For 9 point defects in crystals that contain tin, the distance to the site's neighbours and change in volume per atom were calculated with rev-vdW-DF2, using VASP. The results are collected in the following table.

| crystal | crystal structure | defect | mean distance to neighbours (Å) | change in volume (%) |
|---|---|---|---|---|
| TiSnSeS3 | P3m1 | 16.7% Bi | 3.07 | 4.4 |
| ZrSnS4 | P2/m | Se-doped, cell of 24 atoms | 2.73 | 0.9 |
| Sn | diamond | 3.12% Al | 2.71 | −1.4 |
| TaSnSe2S2 | Pm | P-doped, cell of 24 atoms | 2.58 | −0.6 |
| SnSe2 | CdI2 type | 11.1% V | 2.55 | −3.7 |
| NbW2SnS8 | P-6m2 | P-doped, cell of 36 atoms | 2.46 | 0.1 |
| Ge3SnTeSe3 | Pm | 8.33% P | 2.45 | −1.8 |
| ZrSnSe2S2 | P3m1 | Fe-doped, cell of 36 atoms | 2.33 | −3.3 |
| SnO | P4/nmm | 6.25% Sb | 2.13 | −2.5 |

Crystals with a larger distance to the site's neighbours tended to have a larger change in volume per atom as well. One exception was Sn with 3.12% Al: its distance to the site's neighbours was larger than that of P-doped NbW2SnS8 (2.71 Å against 2.46 Å), yet its change in volume per atom, −1.4 %, was smaller than the 0.1 % of P-doped NbW2SnS8. The largest change in volume per atom in the table was that of TiSnSeS3 with 16.7% Bi, 4.4 %, and the smallest was that of SnSe2 with 11.1% V, −3.7 %.